Crystals of space group R-3m that contain germanium: calculated elastic constant C33, lattice parameter a and estimated Vickers hardness

The table lists elastic constant C33, lattice parameter a and estimated Vickers hardness for 6 crystals of space group R-3m that contain germanium. All values were calculated with PBEsol in the unnamed code.

| crystal | C33 (GPa) | a (Å) | estimated Vickers hardness (GPa) |
|---|---|---|---|
| Si3Ge3N8 | 628.6 | 5.65 | 32 |
| SiGe5N8 | 561.5 | 5.77 | 27 |
| Ge5SnN8 | 467.3 | 5.91 | 23 |
| Ge3Sn3N8 | 428.9 | 6.10 | 17 |
| SiGe | 172.1 | 3.92 | 8 |
| SiGe4 | 158.9 | 3.97 | 8 |

The elastic constant C33 and the estimated Vickers hardness tend to rise together.